### Films with (100) faces and their calculated electron affinity, minimum direct gap and ionisation energy

The table lists the electron affinity, minimum direct gap and ionisation energy of 18 films with (100) faces, as calculated with HSE06@PBE in GPAW 26.7.0. The crystal structures had been relaxed with r2SCAN before these calculations.

| crystal | crystal structure | film | electron affinity (eV) | minimum direct gap (eV) | ionisation energy (eV) |
|---|---|---|---|---|---|
| Al2B3As5(100) | C2 | 16.5 Å | 3.4 | 1.473 | 4.92 |
| ZrO2(100) | P4_2/nmc | 3.6 Å | 1.9 | 5.522 | 7.30 |
| AlInTl2Se4(100) | I-42m | 8.0 Å | 4.7 | 1.721 | 6.37 |
| Sr2MgWO6(100) | I4/m | 8.2 Å | 2.9 | 3.722 | 6.57 |
| Pb4TeSeS2(100) | C2/m | 7.0 Å | 4.6 | 1.005 | 5.62 |
| HfGeO4(100) | Cmmm | 9.7 Å | 6.5 | 2.434 | 8.92 |
| SiGeO4(100) | Cmmm | 9.1 Å | 4.6 | 4.591 | 9.19 |
| SiGe5(100) | I-4m2 | 8.0 Å, H-capped | 3.0 | 1.833 | 4.79 |
| AlGa2Sb3(100) | I-4m2 | 4.4 Å | 3.7 | 1.586 | 5.26 |
| KAuS(100) | Cmcm | 9.4 Å | 2.0 | 2.930 | 4.95 |
| InCl(100) | Cmcm | 8.6 Å | 3.2 | 2.363 | 5.55 |
| GeSiC2(100) | P-4m2 | 11.0 Å, H-capped | 2.5 | 2.892 | 5.24 |
| HfSnO4(100) | Cmmm | 6.7 Å | 5.5 | 3.496 | 8.92 |
| SiGe3(100) | C2/m | 13.0 Å, H-capped | 3.4 | 1.364 | 4.75 |
| Ga5P4N(100) | Imm2 | 3.7 Å | 3.4 | 3.018 | 6.36 |
| CdHgS2(100) | Pmn2_1 | 12.7 Å | 4.4 | 1.915 | 6.34 |
| Cd3Se2S(100) | Imm2 | 8.6 Å | 4.1 | 2.263 | 6.39 |
| LiC(100) | Immm | 9.1 Å | 2.2 | 4.661 | 6.89 |

On the whole, a larger minimum direct gap goes together with a higher ionisation energy in this table. An exception is found in KAuS(100) and AlInTl2Se4(100): although the minimum direct gap of KAuS(100) is larger (2.930 eV against 1.721 eV), its ionisation energy is lower than that of AlInTl2Se4(100) (4.95 eV against 6.37 eV). Among these crystals, the minimum direct gap of ZrO2(100) is the largest, at 5.522 eV. That of Pb4TeSeS2(100) is the smallest, at 1.005 eV.